Listed below are the minimum direct gaps of 16 crystals of space group I-4m2, as obtained from calculations at the LDA level with ABINIT. The column for mean atomic mass is derived from the chemical formulae rather than from the calculations.

```json
[
  {"crystal": "ScAl2N3", "mean atomic mass (u)": 23.5, "minimum direct gap (eV)": 2.39},
  {"crystal": "Al3P2N", "mean atomic mass (u)": 26.2, "minimum direct gap (eV)": 0.80},
  {"crystal": "Al2GaN3", "mean atomic mass (u)": 27.6, "minimum direct gap (eV)": 3.49},
  {"crystal": "AlB2AsP2", "mean atomic mass (u)": 30.9, "minimum direct gap (eV)": 0.55},
  {"crystal": "BaTiV2O8", "mean atomic mass (u)": 34.6, "minimum direct gap (eV)": 1.52},
  {"crystal": "Al2InN3", "mean atomic mass (u)": 35.1, "minimum direct gap (eV)": 1.96},
  {"crystal": "ZrGeO4", "mean atomic mass (u)": 38.0, "minimum direct gap (eV)": 3.52},
  {"crystal": "Al2InP2N", "mean atomic mass (u)": 40.8, "minimum direct gap (eV)": 0.33},
  {"crystal": "Al3As2N", "mean atomic mass (u)": 40.8, "minimum direct gap (eV)": 0.29},
  {"crystal": "Al3As2P", "mean atomic mass (u)": 43.6, "minimum direct gap (eV)": 1.70},
  {"crystal": "HfTiO4", "mean atomic mass (u)": 48.4, "minimum direct gap (eV)": 2.57},
  {"crystal": "Al2InAsP2", "mean atomic mass (u)": 50.9, "minimum direct gap (eV)": 1.65},
  {"crystal": "HfGeO4", "mean atomic mass (u)": 52.5, "minimum direct gap (eV)": 3.57},
  {"crystal": "Al2InSbP2", "mean atomic mass (u)": 58.7, "minimum direct gap (eV)": 0.92},
  {"crystal": "AlIn2AsP2", "mean atomic mass (u)": 65.6, "minimum direct gap (eV)": 0.90},
  {"crystal": "In3AsP2", "mean atomic mass (u)": 80.2, "minimum direct gap (eV)": 0.24}
]
```

The largest minimum direct gap in the table belongs to HfGeO4, with 3.57 eV. At the other end of the range lies In3AsP2, with 0.24 eV. For the crystals listed, mean atomic mass and minimum direct gap appear to be unrelated, at least in any clear way.

It should be kept in mind that such calculations do not show whether every one of these crystals can be synthesised. Some are known only on paper.